Calculated values of lattice parameter b, lattice parameter c and formation energy are reported here for 6 crystals of space group P-1 that contain bromine. They were obtained with the unnamed code at the r2SCAN+rVV10 level.

```
crystal,b (Å),c (Å),formation energy (eV/atom)
H2SeC6S2Br2,8.21,8.536,0.16
C4S3Br4,8.11,8.889,0.06
MoTe4Br,7.89,7.955,-0.34
PbH22C16Br6N2F2,8.08,11.023,-0.35
SiH22C16Br6N2F2,8.00,10.766,-0.36
SnH22C16Br6N2F2,8.05,10.958,-0.37
```

The values of formation energy span the interval between -0.37 eV/atom, for SnH22C16Br6N2F2, and 0.16 eV/atom, for H2SeC6S2Br2. In most cases, a crystal whose formation energy is higher has a lattice parameter c that is smaller. A comparison of H2SeC6S2Br2 and MoTe4Br runs against this tendency. H2SeC6S2Br2 has the higher formation energy of the two (0.16 eV/atom against -0.34 eV/atom), while its lattice parameter c (8.536 Å) is larger than that of MoTe4Br (7.955 Å). Taking the 3 entries that contain fluorine separately, we obtain a mean formation energy of -0.36 eV/atom, against -0.04 eV/atom for the rest of the table.